### Minimum optical phonon frequency, effective electron mass and formation energy of crystals of three elements

Here we look at 11 crystals of three elements. Their minimum optical phonon frequency, effective electron mass and formation energy were calculated with PBEsol in VASP 6.6.1 and are given in the table.

```
crystal,min. optical phonon at Γ (cm⁻¹),electron mass (mₑ),formation energy (eV/atom)
Rb2PtC2 (P-3m1),37,0.3,-0.025
ZrSi5N8 (I-4),49,1.0,-1.117
ZrSiSe4 (I4_1/amd),-43,0.2,-0.764
Hf3Si3N8 (P-6),-107,0.4,-1.279
ScIn2N3 (P-3m1),107,0.2,-0.589
GaIn2P3 (P3m1),47,0.1,-0.239
SnTeO4 (Cmmm),-54,0.4,-1.313
LiInO2 (P4_12_12),45,0.3,-1.722
YScO3 (R-3c),-177,0.7,-3.571
YNbO4 (Cmmm),-180,0.8,-3.135
ZnGeN2 (Pna2_1),126,0.2,-0.340
```

The highest formation energy belongs to Rb2PtC2 (-0.025 eV/atom). The lowest formation energy belongs to YScO3 (-3.571 eV/atom). The effective electron mass and the formation energy mostly move in opposite directions here.

ZrSi5N8 and LiInO2 go against this. Although ZrSi5N8 has the larger effective electron mass of the two, 1.0 mₑ against 0.3 mₑ, its formation energy is higher, -1.117 eV/atom against -1.722 eV/atom. Taking only the 4 crystals that contain oxygen, we get a mean formation energy of -2.435 eV/atom. The other crystals give -0.622 eV/atom.

In the table, a negative phonon frequency stands for an imaginary one. An imaginary frequency means that the structure is not stable in this form.